For 14 crystals of space group Pmm2, the density and mean nearest-neighbour distance were calculated with SevenNet-l3i5, using SevenNet, and are collected in the table. The mean atomic mass is not a calculated result. It follows directly from the chemical formula.

| crystal | density (g/cm³) | mean atomic mass (u) | mean nearest-neighbour distance (Å) |
|---|---|---|---|
| Zn3Ga2Pt3 | 12.6 | 115.10 | 2.6299 |
| Al4NiPt2Ir | 11.1 | 93.63 | 2.5617 |
| KNaHf4Bi2O12 | 8.0 | 69.30 | 2.1159 |
| BaZrSnPbO6 | 7.2 | 65.05 | 2.2165 |
| LaNbPb2O6 | 6.7 | 74.22 | 2.1032 |
| KNaTa2O6 | 6.7 | 52.00 | 2.1333 |
| TiVN2 | 5.7 | 31.71 | 2.0816 |
| Zn2Be2TeSe3 | 4.9 | 64.16 | 2.3549 |
| SiGe7 | 4.8 | 67.06 | 2.4522 |
| Ca2TiSnO6 | 4.4 | 34.27 | 2.0329 |
| AlInAsP | 4.1 | 61.92 | 2.4756 |
| ScAlN2 | 4.1 | 24.99 | 2.0931 |
| NaScZr2O6 | 4.0 | 34.64 | 2.0849 |
| MgCrPCl | 2.6 | 35.68 | 2.4399 |

The mean nearest-neighbour distance is largest for Zn3Ga2Pt3 and smallest for Ca2TiSnO6, with values of 2.6299 Å and 2.0329 Å respectively. Where the mean nearest-neighbour distance is larger, the mean atomic mass is usually higher too. An exception is seen for AlInAsP and LaNbPb2O6: AlInAsP has the larger mean nearest-neighbour distance of the two (2.4756 Å against 2.1032 Å), yet its mean atomic mass is lower (61.92 u against 74.22 u).